The volume per atom and c-axis Drude plasma energy of crystals that contain rhodium from calculation

For 12 crystals that contain rhodium, the volume per atom and c-axis Drude plasma energy listed in the table are results of calculations carried out with the unnamed plane-wave code at the r2SCAN level.

```
crystal            volume per atom (Å³)  c-axis Drude plasma energy (eV)
NbAlRhMo (P4mm)                    15.4                            3.352
BaRh2As2 (I4/mmm)                  21.4                            3.943
SrRh2P2 (I4/mmm)                   18.4                            4.073
NbPtRh2 (P4/mmm)                   14.8                            4.683
Ag2RhIr (P3m1)                     15.5                            4.834
TaAlRhRu (P4mm)                    14.5                            5.240
AlRh2W (P4/mmm)                    13.9                            5.282
Cu2RhIr (P3m1)                     13.0                            5.387
RhW (P4/mmm)                       14.6                            6.800
RhRu5 (P-6m2)                      13.5                            7.374
RhRu (R-3m)                        13.6                            8.881
PtRh (P4/mmm)                      14.5                            9.318
```

At one end of the range of volumes per atom stands BaRh2As2 with 21.4 Å³, at the other Cu2RhIr with 13.0 Å³. The data suggest that the c-axis Drude plasma energy is generally lower in crystals whose volume per atom is larger. One pair that goes against it is PtRh and Cu2RhIr. Although PtRh has the larger volume per atom, 14.5 Å³ compared with 13.0 Å³, its c-axis Drude plasma energy of 9.318 eV is higher than the 5.387 eV of Cu2RhIr. RhW and PtRh have nearly the same volume per atom, 14.6 Å³ and 14.5 Å³, but clearly different c-axis Drude plasma energies, 6.800 eV and 9.318 eV.